Calculated work function, mean nearest-neighbour distance and surface energy for films that contain silver

I ran PBE calculations in VASP for 11 films that contain silver and collected their work function, mean nearest-neighbour distance and surface energy in the table below.

| crystal | crystal structure | film | work function (eV) | mean nearest-neighbour distance (Å) | surface energy (J/m²) |
|---|---|---|---|---|---|
| AgW2(11-20) | CdI2 type | 11.6 Å | 4.911 | 2.664 | 2.156 |
| CrAgO2(10-10) | R-3m | 5.2 Å | 4.455 | 1.924 | 1.334 |
| InAgO2(10-10) | R-3m | 3.9 Å | 5.674 | 2.049 | 1.236 |
| Ag2Pd(001) | Immm | 17.3 Å | 4.387 | 2.837 | 0.973 |
| AgAu(10-10) | R-3m | 5.1 Å | 4.787 | 2.813 | 0.778 |
| Mg4CdAg5(110) | P4/mmm | 7.1 Å | 4.040 | 2.850 | 0.751 |
| LiAg(10-10) | R-3m | 5.9 Å | 3.634 | 2.702 | 0.712 |
| InAgAu3(11-20) | P3m1 | 4.6 Å | 4.720 | 2.797 | 0.626 |
| CuAgAu2Sn2(100) | Immm | 8.1 Å | 4.375 | 2.725 | 0.622 |
| InAg(100) | C2/m | 9.6 Å | 4.046 | 2.977 | 0.448 |
| In2Ag(101) | I4/mcm | 8.9 Å | 3.917 | 2.916 | 0.425 |

Sorting the table by surface energy puts most crystals in a similar order by work function, so a higher surface energy usually means a larger work function. I find that LiAg(10-10) and InAg(100) break the tendency. LiAg(10-10) has the higher surface energy (0.712 J/m² to 0.448 J/m²), while its work function, 3.634 eV, is smaller than that of InAg(100), 4.046 eV. InAgO2(10-10) has the largest work function in the table, at 5.674 eV, and LiAg(10-10) the smallest work function, at 3.634 eV.